Calculated maximum atomic spin moment and maximum gap near the Fermi level for point defects in crystals that contain oxygen

Values of maximum atomic spin moment and maximum gap near the Fermi level were calculated for 6 point defects in crystals that contain oxygen using PBE in CP2K and are tabulated here. Before the present calculations, each structure was relaxed with PBEsol.

```
crystal,crystal structure,defect,max. spin moment of an atom (μB),max. gap near the Fermi level (eV)
ZnCr2O4,spinel,"Cr vacancy, cell of 27 atoms",3.02,0.53
BaSrTi2O6,R3m,16.7% N,0.86,0.46
Li7NbO6,R3,"Hg-doped, cell of 28 atoms",0.48,1.77
LaYNb2O8,C2,"Sn-doped, cell of 24 atoms",0.27,3.46
SiGeO4,Pmmm,25% Fe,1.86,0.73
Ba2SrTi3O9,Amm2,5.56% N,0.82,0.78
```

Crystals with a larger maximum atomic spin moment tend to have a smaller maximum gap near the Fermi level, though not without exception. The tendency does not hold for the Cr vacancy in ZnCr2O4 and BaSrTi2O6 with 16.7% N. Although the Cr vacancy in ZnCr2O4 has a larger maximum atomic spin moment (3.02 μB against 0.86 μB), its maximum gap near the Fermi level is larger (0.53 eV against 0.46 eV). At 3.46 eV, the maximum gap near the Fermi level of Sn-doped LaYNb2O8 is the largest in the set. The maximum gap near the Fermi level of BaSrTi2O6 with 16.7% N, 0.46 eV, is the smallest.